This file holds density and mean nearest-neighbour distance for 12 crystals of space group P3m1. The values come from PBEsol calculations run in GPAW 26.7.0. Mean atomic mass comes from the chemical formula, not from the calculations.

| crystal | mean atomic mass (u) | density (g/cm³) | mean nearest-neighbour distance (Å) |
|---|---|---|---|
| Si11Sn | 35.64 | 2.8 | 2.367 |
| Cr2SeS | 53.76 | 4.1 | 2.379 |
| Si3Ge5 | 55.93 | 4.3 | 2.403 |
| Mg2Zn4Te3S3 | 65.76 | 4.4 | 2.422 |
| AlGa3Sb4 | 90.40 | 5.2 | 2.647 |
| In3As2P | 87.55 | 5.4 | 2.587 |
| BaSnCO | 71.01 | 5.8 | 2.224 |
| BiAsPI | 110.44 | 7.0 | 2.818 |
| Ti2TaSiC2 | 54.80 | 7.5 | 2.215 |
| Hg8SeS7 | 119.26 | 7.6 | 2.557 |
| AgSn | 113.29 | 8.8 | 2.908 |
| HfMoCO | 75.61 | 11.2 | 2.211 |

AgSn has the largest mean nearest-neighbour distance in the table, 2.908 Å. HfMoCO has the smallest mean nearest-neighbour distance, 2.211 Å. Sorting by mean atomic mass roughly sorts by mean nearest-neighbour distance too. Crystals with a higher mean atomic mass mostly have a larger mean nearest-neighbour distance. The trend does not hold for HfMoCO and Cr2SeS. Mean atomic mass: 75.61 u for HfMoCO, 53.76 u for Cr2SeS. Mean nearest-neighbour distance: 2.211 Å for HfMoCO, 2.379 Å for Cr2SeS. So HfMoCO has the higher mean atomic mass, but its mean nearest-neighbour distance is smaller. Likewise, BaSnCO has a higher mean atomic mass than Si3Ge5, 71.01 u against 55.93 u, but a smaller mean nearest-neighbour distance, 2.224 Å against 2.403 Å.